The table lists mean nearest-neighbour distance and surface energy for 8 films with (100) faces, calculated with PET-MAD-S 1.6 in UPET 0.3.1.

| crystal | crystal structure | film | mean nearest-neighbour distance (Å) | surface energy (J/m²) |
|---|---|---|---|---|
| ZrHf4C5(100) | C2/m | 18.9 Å | 2.2457 | 4.041 |
| TiW2(100) | C2/m | 3.9 Å | 2.5299 | 3.241 |
| Hf4CuAg(100) | C2/m | 5.7 Å | 2.8074 | 2.809 |
| NbAl3(100) | I4/mmm | 7.7 Å | 2.6978 | 2.147 |
| ZrTiSi2(100) | P2_1/m | 15.4 Å | 2.5402 | 1.891 |
| Si2GeC(100) | Pmn2_1 | 6.6 Å | 1.9697 | 0.770 |
| BaSrF4(100) | Pmn2_1 | 8.0 Å | 2.4351 | 0.568 |
| GaIn2SbAs2(100) | Imm2 | 8.8 Å | 2.5452 | 0.539 |

ZrHf4C5(100) has the highest surface energy, 4.041 J/m². GaIn2SbAs2(100) has the lowest, 0.539 J/m². The table gives no clear connection between mean nearest-neighbour distance and surface energy. Similar mean nearest-neighbour distance does not mean similar surface energy. TiW2(100): 2.5299 Å, 3.241 J/m². GaIn2SbAs2(100): 2.5452 Å, 0.539 J/m².